We ran r2SCAN+rVV10 calculations in VASP 6.6.1 for 7 crystals of space group P2_13, and the table gives their minimum direct gaps. Structural relaxation was done beforehand, with PBEsol. The mean atomic mass is not a result of the calculations. It follows directly from the formula.

| crystal | minimum direct gap (eV) | mean atomic mass (u) |
|---|---|---|
| FeSi | 0.34 | 42 |
| ZrSO | 3.50 | 46 |
| SnSO | 0.68 | 56 |
| RuSi | 0.40 | 65 |
| HfSO | 3.98 | 76 |
| RuGe | 0.32 | 87 |
| OsGe | 0.50 | 131 |

Sorting the crystals by minimum direct gap leaves the mean atomic masses without a clear trend.